# Computed band gaps for crystals of space group P-31m

In the following table, 14 crystals of space group P-31m are compared by their band gaps, as calculated with PBE in GPAW. The geometries come from an earlier relaxation with PBEsol. The mean atomic mass is not a calculated result but follows directly from the chemical formula.

| crystal | band gap (eV) | mean atomic mass (u) |
|---|---|---|
| AuPdSn2 | 0.00 | 135 |
| Ta2N | 0.00 | 125 |
| CuAuSn2 | 0.00 | 124 |
| Nb2N | 0.00 | 67 |
| PbSb2O6 | 1.97 | 61 |
| PtAs2O6 | 0.00 | 49 |
| SrSb2O6 | 3.03 | 47 |
| Sc2GaIn3Cu6O12 | 0.74 | 45 |
| PdAs2O6 | 0.00 | 39 |
| Li2HfF6 | 7.73 | 34 |
| NiAs2O6 | 1.23 | 34 |
| Li2SnF6 | 5.28 | 27 |
| Li2ZrF6 | 6.87 | 24 |
| Li2MnF6 | 2.27 | 20 |

Averaged over the 4 crystals that contain fluorine, the band gap is 5.54 eV. The remaining crystals give a mean of 0.70 eV. As a rule, though with some exceptions, the mean atomic mass is lower for crystals whose band gap is larger. Against this tendency, the mean atomic mass of PbSb2O6 is higher than that of PdAs2O6, 61 u as opposed to 39 u, even though PbSb2O6 has the larger band gap of the two (1.97 eV as opposed to 0.00 eV).